**Current results on mean nearest-neighbour distance, band gap and density for crystals of space group Cm that contain sulfur**

This report covers 10 crystals of space group Cm that contain sulfur. For each of them I calculated the mean nearest-neighbour distance, band gap and density with PBEsol in GPAW 26.7.0, and the table gives the values.

```
crystal     mean nearest-neighbour distance (Å)  band gap (eV)  density (g/cm³)
MgZnS2                                   2.3517           2.71             3.06
MgZn3S4                                  2.3339           2.28             3.61
CdZnS2                                   2.3694           1.38             4.62
Mg2Sn2SeS3                               2.6622           0.73             4.46
ZnCd3Se3S                                2.5030           0.57             5.44
Ge5Te4S                                  2.7226           0.44             6.10
Cu2GeS3                                  2.2448           0.00             4.47
Hg2SeS                                   2.5827           0.00             7.79
Hf4Te3S5                                 2.6058           0.00             7.00
Hf4TeSe2S5                               2.5810           0.00             6.78
```

For the 3 entries that contain magnesium, I get a mean band gap of 1.91 eV. The other crystals give a mean of 0.34 eV. I see a general tendency for a higher density to go with a smaller band gap. The trend fails for Ge5Te4S and Cu2GeS3. Ge5Te4S leads in density, 6.10 g/cm³ to 4.47 g/cm³, and yet its band gap of 0.44 eV is larger than the 0.00 eV of Cu2GeS3. I should add that these calculations say nothing about whether every one of these crystals can be made. Some exist only on paper.